The table lists 8 point defects in crystals that contain magnesium. For each one it gives the distance to the site's neighbours, maximum atomic spin moment and maximum gap near the Fermi level. All values were calculated with PBE in VASP 6.6.1.

```
crystal,crystal structure,defect,mean distance to neighbours (Å),max. spin moment of an atom (μB),max. gap near the Fermi level (eV)
MgZnGeO4,C2/m,6.25% N,1.787,0.38,1.636
MgZn2O3,P6_3mc,"N-doped, cell of 36 atoms",2.023,0.44,1.175
Mg2Zn2CdO5,R3m,16.7% Mn,2.025,4.21,0.402
MgSbF5,P2_1/c,"Fe-doped, cell of 28 atoms",2.102,3.65,1.853
Mg3ZnO4,C2/m,6.25% N,2.141,0.38,2.383
Mg2As2O7,C2/m,4.76% P,2.243,0.38,1.005
Mg2NbAlO6,R3,"Na-doped, cell of 40 atoms",2.289,0.11,3.691
Mg2TeS,Cm,"Bi-doped, +2.4% biaxial strain in the (11-20) plane, cell of 32 atoms",2.847,0.29,0.263
```

Crystals with a larger distance to the site's neighbours tend to have a smaller maximum atomic spin moment. Not all crystals follow it. Fe-doped MgSbF5 has a larger distance to the site's neighbours than MgZnGeO4 with 6.25% N, 2.102 Å versus 1.787 Å. Its maximum atomic spin moment, however, is larger: 3.65 μB versus 0.38 μB. The distance to the site's neighbours spans from 1.787 Å for MgZnGeO4 with 6.25% N to 2.847 Å for Bi-doped Mg2TeS.